# Computed values for films that contain palladium: mean nearest-neighbour distance and surface energy

Below, 13 films that contain palladium are compared by their mean nearest-neighbour distance and surface energy, each calculated with PET-OMAD-S as implemented in UPET.

| crystal | crystal structure | film | mean nearest-neighbour distance (Å) | surface energy (J/m²) |
|---|---|---|---|---|
| PdBi2(010) | C2/m | 4.3 Å | 2.67 | 0.71 |
| PdPtTe2(11-20) | R3m | 8.0 Å | 2.61 | 0.76 |
| PdPb2(101) | I4/mcm | 6.7 Å | 2.80 | 0.57 |
| PdPtGe2(010) | Pmc2_1 | 6.2 Å | 2.44 | 1.72 |
| Pd2Ge(10-10) | P-62m | 5.8 Å | 2.49 | 1.50 |
| PdIr5(10-10) | P-3m1 | 7.0 Å | 2.62 | 2.82 |
| Ti2Pd(110) | I4/mmm | 11.0 Å | 2.66 | 1.93 |
| Ti2ZnPd(110) | P4/mmm | 9.0 Å | 2.71 | 1.59 |
| NiPdSi2(010) | Pmn2_1 | 16.1 Å | 2.33 | 1.77 |
| PdTeSe(11-20) | P3m1 | 9.8 Å | 2.51 | 0.76 |
| Au3Pd(100) | I4/mmm | 4.1 Å | 2.75 | 1.44 |
| PdS2(010) | Pbca | 8.4 Å | 2.15 | 0.66 |
| PdGe(001) | Pnma | 9.3 Å | 2.49 | 1.30 |

The surface energy does not follow the mean nearest-neighbour distance in any clear way across this set. The highest surface energy in the table belongs to PdIr5(10-10) (2.82 J/m²), and the lowest to PdPb2(101) (0.57 J/m²). Although PdPtTe2(11-20) and PdIr5(10-10) are almost identical in mean nearest-neighbour distance (2.61 Å versus 2.62 Å), they differ noticeably in surface energy (0.76 J/m² versus 2.82 J/m²).